Crystals that contain tin and their calculated bulk modulus, formation energy, density and mean nearest-neighbour distance

This table reports calculated bulk modulus, formation energy, density and mean nearest-neighbour distance for 13 crystals that contain tin. The calculations were made with PBE+D3(BJ) in CP2K.

```
crystal                bulk modulus (GPa)  formation energy (eV/atom)  density (g/cm³)  mean nearest-neighbour distance (Å)
SnC (wurtzite)                        122                        0.81            6.652                                 2.19
GeSn14C (F-43m)                        41                        0.23            5.637                                 2.63
SiGeSn2 (P-4m2)                        50                        0.12            4.973                                 2.63
CdSnBiP (R3m)                          40                        0.05            6.258                                 2.63
CdSnAsP (R3m)                          52                       -0.02            5.132                                 2.55
MgCuSn (half-Heusler)                  67                       -0.11            5.742                                 2.69
GeSnS4 (I4_1/a)                        33                       -0.39            3.745                                 2.29
SrSn3 (Cu3Au type)                     44                       -0.44            6.498                                 3.42
SnPbI4 (P2/m)                          14                       -0.94            5.504                                 3.22
RbSnIBr2 (P4/mmm)                      20                       -1.31            3.915                                 3.17
RbKSn2O3 (R-3m)                        30                       -1.43            4.289                                 2.36
ZnSnO3 (R32)                          151                       -1.46            6.506                                 2.05
SnO2 (rutile)                         164                       -1.55            6.620                                 2.09
```

As a tendency, the bulk modulus and the density rise together: the crystals whose bulk modulus is higher are mostly those whose density is higher. CdSnAsP does not fit this tendency: its bulk modulus is higher than that of CdSnBiP (52 GPa against 40 GPa), yet its density is lower (5.132 g/cm³ against 6.258 g/cm³).